# A table of elastic constant C12, Young's modulus and elastic constant C44 for crystals of two elements

The table below lists the elastic constant C12, Young's modulus and elastic constant C44 of 18 crystals of two elements. All values were calculated with HSE06 using the unnamed plane-wave code.

```
crystal     structure  C12 (GPa)  Young's modulus (GPa)  C44 (GPa)
Rb2O     antifluorite          9                   24.9          4
MgS          wurtzite         49                   56.0         20
Cu3N        ReO3 type         54                  111.8         22
Zn2Ge    antifluorite         56                   69.8         34
CdS         rock salt         55                   97.9         37
Pd3Se2            R32         92                   92.2         40
Zn2Si    antifluorite         60                   88.6         42
ZnO          wurtzite        121                  127.0         43
Al3Co        P6_3/mmc        141                  193.9         72
Al3Co2          P-3m1        108                  213.5         75
ScN       zinc blende        135                  136.2         80
ScCo        CsCl type         66                  219.8         85
Ir3Ge          I4/mcm        228                  361.8        128
Co3Pt      Cu3Au type         77                  200.2        128
RuO2           rutile        282                  329.5        136
VRu3       Cu3Au type        242                  426.9        207
GaN         rock salt        186                  406.8        237
TaN           WC type        215                  665.2        264
```

Among the crystals in the table, TaN has the highest elastic constant C44 (264 GPa), and Rb2O has the lowest elastic constant C44 (4 GPa). If we compare the Young's modulus with the elastic constant C44, we see a general tendency for a higher Young's modulus to come with a higher elastic constant C44.

Cu3N and Zn2Si are one example that goes against this tendency. Cu3N has the higher Young's modulus (111.8 GPa against 88.6 GPa), but its elastic constant C44 is lower: 22 GPa against 42 GPa. The 4 crystals that contain nitrogen have a mean elastic constant C44 of 151 GPa, while the others average 75 GPa.